### Volume per atom and density across a set of crystals that contain nickel

The 9 crystals that contain nickel in the following table are characterised by their volume per atom and density, each value being the result of a calculation with PBEsol in VASP 6.6.1.

\begin{tabular}{lrrr}
\hline
crystal & structure & volume per atom (Å³) & density (g/cm³) \\
\hline
LiCoNiGe & F-43m & 10.7 & 7.62 \\
NiSbO3 & P4mm & 11.0 & 6.92 \\
CoNi9Pt2 & P4/mmm & 11.2 & 12.03 \\
MnFe2Ni5Pt4 & P4mm & 12.5 & 13.78 \\
TbCo2Ni3 & Cmmm & 12.9 & 9.68 \\
Ga2NiAu & P3m1 & 15.0 & 10.95 \\
NiCuSn2 & P-6m2 & 17.5 & 8.55 \\
Zr2NiPtSn2 & R3m & 20.0 & 9.33 \\
CdNiSn8 & C222 & 24.4 & 7.63 \\
\hline
\end{tabular}

- If one sets the volume per atom against the density, no consistent pattern emerges for these crystals.
- Density follows directly from two quantities: the mean atomic mass and the volume per atom. Their ratio, taken in u per Å³ and multiplied by 1.6605, yields the density in g/cm³.
- The highest density in the table belongs to MnFe2Ni5Pt4 and the lowest to NiSbO3, the two values being 13.78 g/cm³ and 6.92 g/cm³.